**Calculated gap between filled and empty levels and maximum shift of a host atom of point defects in crystals that contain cadmium**

We calculated the gap between filled and empty levels and maximum shift of a host atom of 11 point defects in crystals that contain cadmium using LDA as implemented in Quantum ESPRESSO. The table below collects the values.

<table>
<tr><th>crystal</th><th>crystal structure</th><th>defect</th><th>gap between filled and empty levels (eV)</th><th>max. shift of a host atom (Å)</th></tr>
<tr><td>ZnCdO2</td><td>P-4m2</td><td>F interstitial, cell of 33 atoms</td><td>0.0</td><td>1.52</td></tr>
<tr><td>CdHgSeS</td><td>P3m1</td><td>Se interstitial, cell of 37 atoms</td><td>0.0</td><td>1.34</td></tr>
<tr><td>Al2CdS4</td><td>spinel</td><td>S vacancy, cell of 27 atoms</td><td>1.3</td><td>1.15</td></tr>
<tr><td>Cd4Te3Se</td><td>R3m</td><td>Te vacancy, −3% biaxial strain in the (111) plane, cell of 31 atoms</td><td>1.0</td><td>0.82</td></tr>
<tr><td>Cd6TeSe2S3</td><td>Cm</td><td>S vacancy (site 1 of 3), cell of 35 atoms</td><td>0.8</td><td>0.79</td></tr>
<tr><td>MgZn3Cd2O6</td><td>P3m1</td><td>Zn vacancy (site 1 of 3), cell of 35 atoms</td><td>0.0</td><td>0.37</td></tr>
<tr><td>MgZn4CdO6</td><td>P3m1</td><td>O vacancy (site 1 of 6), cell of 35 atoms</td><td>1.1</td><td>0.32</td></tr>
<tr><td>CdSnO3</td><td>R-3</td><td>Sn vacancy, cell of 39 atoms</td><td>0.0</td><td>0.32</td></tr>
<tr><td>Zn3CdO4</td><td>P3m1</td><td>Zn-on-Cd antisite, cell of 32 atoms</td><td>0.3</td><td>0.24</td></tr>
<tr><td>ZnCd3S4</td><td>Cm</td><td>Cd-on-Zn antisite, cell of 32 atoms</td><td>1.1</td><td>0.17</td></tr>
<tr><td>Cd2SeS</td><td>Pmn2_1</td><td>Se-on-S antisite, cell of 32 atoms</td><td>0.6</td><td>0.09</td></tr>
</table>

Averaged over the 5 crystals that contain oxygen, the gap between filled and empty levels came to 0.3 eV. For the others it was 0.8 eV. No clear link between the gap between filled and empty levels and the maximum shift of a host atom emerged from these values.